**Crystals of two elements: volume per atom and shear modulus**

The volume per atom and shear modulus below were calculated for 10 crystals of two elements with optB88-vdW, using SIESTA. Mean atomic mass is fixed by the formula and is not a result of the calculations.

```
crystal	structure	volume per atom (Å³)	mean atomic mass (u)	shear modulus (GPa)
HgCl2	R-3m	26.383	90	9.37
BP	P6_3/mmc	16.366	21	48.17
Ti2Co	antifluorite	16.068	52	13.32
FeCl2	R-3m	20.973	42	14.72
TiS2	P6_3mc	19.593	37	23.26
TiRu	CsCl type	14.664	74	106.89
CdO	zinc blende	16.817	64	15.26
HgTe	wurtzite	36.579	164	9.65
HgTe	NiAs type	29.350	164	9.03
CdCl2	R-3m	25.064	61	10.91
```

Of all entries, TiRu has the highest shear modulus (106.89 GPa) and HgTe (NiAs type) the lowest shear modulus (9.03 GPa). Volume per atom and shear modulus mostly run opposite: a larger volume per atom usually comes with a lower shear modulus. TiS2 and Ti2Co are an exception. With 19.593 Å³ against 16.068 Å³, TiS2 has the larger volume per atom, yet its shear modulus of 23.26 GPa is higher than the 13.32 GPa of Ti2Co. The 3 crystals that contain titanium have a mean shear modulus of 47.82 GPa, the others one of 16.73 GPa.